All 7 crystals of three elements in the table were run with PBE in PySCF, and the columns give effective hole mass and minimum direct gap. Structures came from an earlier relaxation with PBE+D3(BJ).

| crystal | structure | hole mass (mₑ) | minimum direct gap (eV) |
|---|---|---|---|
| WMo2S6 | Cm | 0.741 | 0.96 |
| Au2WS4 | P-42m | 0.671 | 0.97 |
| PtSnS4 | P2/m | 0.458 | 1.04 |
| WSeS | P6_3mc | 0.685 | 1.76 |
| TaSbCl8 | P2 | 1.828 | 2.08 |
| TaBiCl8 | P2 | 1.787 | 2.32 |
| TaAsCl8 | P2 | 2.042 | 2.35 |

For PtSnS4 the effective hole mass is 0.458 mₑ, the smallest in the set, whereas TaAsCl8 reaches 2.042 mₑ, the largest. Crystals with a larger minimum direct gap mostly have a larger effective hole mass as well, though not in every case. An exception shows up with PtSnS4, whose minimum direct gap of 1.04 eV is larger than that of WMo2S6 (0.96 eV). Its effective hole mass, 0.458 mₑ, is nonetheless smaller than the 0.741 mₑ of WMo2S6. The effective hole mass goes down steadily along TaAsCl8 2.042 mₑ, TaSbCl8 1.828 mₑ, TaBiCl8 1.787 mₑ, as one element moves down its group.